Listed below are 9 point defects in crystals that contain iron with their density of states near the Fermi level and maximum atomic spin moment, as obtained from LDA calculations in GPAW. The calculations used structures previously relaxed with r2SCAN.

\begin{tabular}{lrrrr}
\hline
crystal & crystal structure & defect & DOS within 0.4 eV of the Fermi level (states/eV per atom) & max. spin moment of an atom (μB) \\
\hline
Al3Fe5 & Im-3m & Fe vacancy (next to 8 Fe), cell of 31 atoms & 1.04 & 2.29 \\
Al3Fe2 & I4/mmm & Al-on-Fe antisite, cell of 25 atoms & 0.62 & 0.00 \\
NbFeF6 & Fm-3m & Fe vacancy, cell of 31 atoms & 0.45 & 3.53 \\
Fe3Ge & Fm-3m & Ga-doped, cell of 32 atoms & 0.98 & 2.46 \\
GaFe3 & Fm-3m & Zn-doped, cell of 32 atoms & 1.07 & 2.35 \\
ZrFe2 & cubic Laves & Zr vacancy, cell of 23 atoms & 1.06 & 1.87 \\
MnFeCo3Ni3 & P4mm & 16.7\% Pd & 1.34 & 2.70 \\
Fe & bcc & Sc-doped, cell of 32 atoms & 1.05 & 2.21 \\
TiFe2Sn & Heusler & Sn vacancy, cell of 31 atoms & 1.06 & 1.62 \\
\hline
\end{tabular}

In this set, the density of states near the Fermi level shows no clear dependence on the maximum atomic spin moment. Of all entries, MnFeCo3Ni3 with 16.7% Pd has the highest density of states near the Fermi level, 1.34 states/eV per atom, and the Fe vacancy in NbFeF6 the lowest density of states near the Fermi level, 0.45 states/eV per atom.